## Maximum atomic spin moments for a set of crystals that contain manganese

Calculations with r2SCAN in VASP supply the maximum atomic spin moments of 9 crystals that contain manganese, and these values make up the table below. It should be mentioned that the crystal structures had been relaxed with PBEsol before these values were calculated. It should be kept in mind that the mean atomic mass follows from the formula alone and is not a computed result.

```json
[
  {"crystal": "Mn2HgTe3 (I-4m2)", "mean atomic mass (u)": 116, "max. spin moment of an atom (μB)": 4.41},
  {"crystal": "MnCoPt (I4mm)", "mean atomic mass (u)": 103, "max. spin moment of an atom (μB)": 3.46},
  {"crystal": "Mn2TeSe (P-4m2)", "mean atomic mass (u)": 79, "max. spin moment of an atom (μB)": 4.46},
  {"crystal": "MnCo2Sb (Heusler)", "mean atomic mass (u)": 74, "max. spin moment of an atom (μB)": 3.62},
  {"crystal": "MnNi3 (Cu3Au type)", "mean atomic mass (u)": 58, "max. spin moment of an atom (μB)": 3.56},
  {"crystal": "MnFeNi2 (P4/mmm)", "mean atomic mass (u)": 57, "max. spin moment of an atom (μB)": 3.41},
  {"crystal": "MnFe2Co (Immm)", "mean atomic mass (u)": 56, "max. spin moment of an atom (μB)": 2.94},
  {"crystal": "MnInO3 (Cm)", "mean atomic mass (u)": 44, "max. spin moment of an atom (μB)": 3.50},
  {"crystal": "MnSi (P2_13)", "mean atomic mass (u)": 42, "max. spin moment of an atom (μB)": 2.17}
]
```

The maximum atomic spin moment is largest for Mn2TeSe, which reaches 4.46 μB, and smallest for MnSi, which has 2.17 μB. In most cases, the crystals whose maximum atomic spin moment is larger are also those whose mean atomic mass is higher. Consider, as a counterexample, MnCo2Sb and MnCoPt. The maximum atomic spin moment is 3.62 μB for MnCo2Sb and 3.46 μB for MnCoPt, whereas the mean atomic mass is 74 u and 103 u, so the mean atomic mass of MnCo2Sb is lower despite its larger maximum atomic spin moment. The crystals MnCoPt and MnInO3 have nearly the same maximum atomic spin moment (3.46 μB and 3.50 μB) but clearly different mean atomic masses (103 u and 44 u).